Elastic constant C44 and elastic constant C33 of crystals of space group I4/mmm

The table below gives elastic constant C44 and elastic constant C33 for 12 crystals of space group I4/mmm, calculated with PET-OMat-S using UPET 0.3.1.

```
crystal     C44 (GPa)  C33 (GPa)
K5Sr2Bi3         8.73      21.67
Ti5C2N3        172.56     510.56
AlCu8           76.88     170.20
Co3Ni2Si10      67.31     202.27
Li3BrCl2        22.47      46.19
Ca              12.91      18.83
ZrCr2N3         52.76     408.31
Zr3CN2         130.95     466.23
Ag5Au4          32.02     124.30
Cd6SnSe7        24.34      99.16
Bi2SeO2          8.00     125.57
Y2AlN3         121.07     253.37
```

As a rule, the elastic constant C44 is higher where the elastic constant C33 is higher. This is a tendency, not a strict law. Bi2SeO2 and Li3BrCl2 are an example where the tendency fails: the elastic constant C33 of Bi2SeO2 is higher (125.57 GPa against 46.19 GPa), and still its elastic constant C44, 8.00 GPa, is lower than the 22.47 GPa found for Li3BrCl2. The same happens for ZrCr2N3 and AlCu8. Although ZrCr2N3 has a higher elastic constant C33 (408.31 GPa, against 170.20 GPa for AlCu8), its elastic constant C44 is lower, at 52.76 GPa compared with 76.88 GPa. The 4 crystals that contain nitrogen have a mean elastic constant C33 of 409.62 GPa. The others have a mean of 101.02 GPa.